Using VASP 6.6.1, we computed the net spin moment per atom and density of states near the Fermi level of 14 crystals that contain caesium at the r2SCAN level. The results are listed in the table. Prior to these calculations, the crystal structures were relaxed with PBEsol. The mean atomic mass listed in the table is not a calculated quantity but follows directly from the chemical formula.

```
crystal      structure  net moment per atom (μB)  DOS within 0.2 eV of the Fermi level (states/eV per atom)  mean atomic mass (u)
Cs2HfTiBr6       P-3m1                      0.21                                                        0.1                  97.2
CsTiSeO           Pmm2                      0.25                                                        0.2                  68.9
Cs2OsBr3Cl3       Fmm2                      0.22                                                        0.3                  89.1
Cs2HfVBr6        P-3m1                      0.10                                                        0.4                  97.5
CsFe2SiAs         I4mm                      0.54                                                        0.4                  69.5
Cs2NaNiF6        Fm-3m                      0.10                                                        0.5                  46.1
Cs2TiPCl         P-6m2                      0.38                                                        0.5                  76.0
CsMn2P2         I4/mmm                      0.82                                                        0.5                  60.9
Cs2NaMnF6        Fm-3m                      0.40                                                        0.5                  45.8
CsFe2As2        I4/mmm                      0.46                                                        0.6                  78.9
CsCoCuS2         I-4m2                      0.60                                                        0.6                  63.9
CsCuCl3       P6_3/mmc                      0.20                                                        0.6                  60.6
Cs2TiInH6        Fm-3m                      0.10                                                        0.7                  43.5
CsNdTe2           R-3m                      0.75                                                        1.2                 133.1
```

Within this set, the density of states near the Fermi level and the net spin moment per atom show no clear relation to each other. Averaged over the 3 crystals that contain bromine, the net spin moment per atom is 0.18 μB, against 0.42 μB for the others.